Using VASP with HSE06, I obtained the minimum direct gaps of 10 crystals that contain sulfur, listed in the table below. Prior to these calculations, the crystal structures were relaxed with PBE. The mean atomic mass follows from the formula alone and is not a result of the calculations.

| crystal | structure | mean atomic mass (u) | minimum direct gap (eV) |
|---|---|---|---|
| SnS2 | P6_222 | 60.94 | 1.8 |
| Y2CdS4 | spinel | 59.78 | 2.1 |
| Pb3SeS2 | P-3m1 | 127.45 | 0.9 |
| La2CdS4 | spinel | 74.07 | 2.0 |
| MgHgS2 | R3m | 72.25 | 1.7 |
| YAgSO | I-4m2 | 61.21 | 2.3 |
| La4TeS3O4 | Cm | 70.28 | 2.7 |
| Mg2ZrHfS6 | R3 | 51.07 | 2.9 |
| OsS2 | Pa-3 | 84.78 | 1.0 |
| TaNbAu2S6 | Pmc2_1 | 86.02 | 0.9 |

Looking at the minimum direct gaps and mean atomic masses together, a larger minimum direct gap is mostly accompanied by a lower mean atomic mass. The tendency does not hold for La4TeS3O4 and SnS2. The minimum direct gap of La4TeS3O4 is larger (2.7 eV, against 1.8 eV for SnS2). Its mean atomic mass is higher (70.28 u, against 60.94 u).

These calculations do not show whether all of these crystals can be made. Some of them exist only on paper.